We report the defect formation energy, maximum shift of a host atom and outward shift of the neighbours of 10 point defects in crystals that contain indium. Each value was calculated with MACE-MPA-0+D3(BJ), as implemented in MACE.

```
crystal       crystal structure                                                                        defect  defect formation energy (eV)  max. shift of a host atom (Å)  mean outward shift of neighbours (Å)
TaInO4                     P2/c                                           In-on-Ta antisite, cell of 24 atoms                          8.39                          0.250                                   0.1
Al3Ga2InN6                   Cm                             In-on-Al antisite (site 3 of 3), cell of 36 atoms                          3.28                          0.230                                   0.2
Ga3InSe4                   P3m1                                                  In vacancy, cell of 31 atoms                          2.85                          1.499                                   0.0
In6Se5S                      Cm                                    Se vacancy (site 1 of 5), cell of 35 atoms                          2.30                          0.423                                  -0.4
LiInO2                   P4/nmm  Li-on-In antisite, +1.5% biaxial strain in the (001) plane, cell of 32 atoms                          1.33                          0.131                                   0.0
InSbTeSe2                   R3m                                           Se-on-Sb antisite, cell of 35 atoms                          1.13                          0.336                                   0.0
InP                    wurtzite                                            P-on-In antisite, cell of 36 atoms                          1.12                          0.291                                  -0.3
Al2InP3                    P3m1  P-on-In antisite, −2.4% biaxial strain in the (0001) plane, cell of 24 atoms                          1.11                          0.184                                  -0.1
Al2In2SbAs3                 R3m                                           In-on-Sb antisite, cell of 32 atoms                          1.00                          0.167                                   0.0
Ga2In3Sb2As3                R3m                          In vacancy (next to 1 As and 3 Sb), cell of 29 atoms                          0.69                          0.557                                  -0.5
```

The outward shift of the neighbours mostly increases together with the defect formation energy. The Se vacancy in In6Se5S departs from this trend. Its defect formation energy is higher than that of the In-on-Sb antisite in Al2In2SbAs3 (2.30 eV against 1.00 eV), yet its outward shift of the neighbours is smaller (-0.4 Å against 0.0 Å).

Separating the 3 crystals that contain antimony from the rest gives a mean defect formation energy of 0.94 eV for this group and 2.91 eV for the remainder. Although their defect formation energy is almost equal, at 1.13 eV for the Se-on-Sb antisite in InSbTeSe2 and 1.12 eV for the P-on-In antisite in InP, the two differ clearly in outward shift of the neighbours: 0.0 Å against -0.3 Å. Of the crystals in the table, the In-on-Ta antisite in TaInO4 has the highest defect formation energy (8.39 eV) and the In vacancy in Ga2In3Sb2As3 the lowest defect formation energy (0.69 eV). The defects are neutral, and their energies refer to atoms exchanged with the pure elements.